Calculated values: mean nearest-neighbour distance, minimum direct gap and ionisation energy of single layers

For 6 single layers, the mean nearest-neighbour distance, minimum direct gap and ionisation energy given below were calculated with PBE+D2 using Quantum ESPRESSO 7.5.

```
crystal	mean nearest-neighbour distance (Å)	minimum direct gap (eV)	ionisation energy (eV)
NiO2	1.879	1.391	8.0
As2O3	1.820	4.232	6.1
MoS2	2.414	1.648	5.9
BN	1.449	4.696	5.8
MoSe2	2.540	1.448	5.3
MoTe2	2.736	1.114	4.8
```

As the minimum direct gap increases, the mean nearest-neighbour distance tends to decrease. MoS2 has a larger minimum direct gap than NiO2 (1.648 eV against 1.391 eV), yet its mean nearest-neighbour distance is larger, at 2.414 Å against 1.879 Å. A mean minimum direct gap of 1.403 eV applies to the 3 crystals that contain molybdenum, while the rest average 3.440 eV.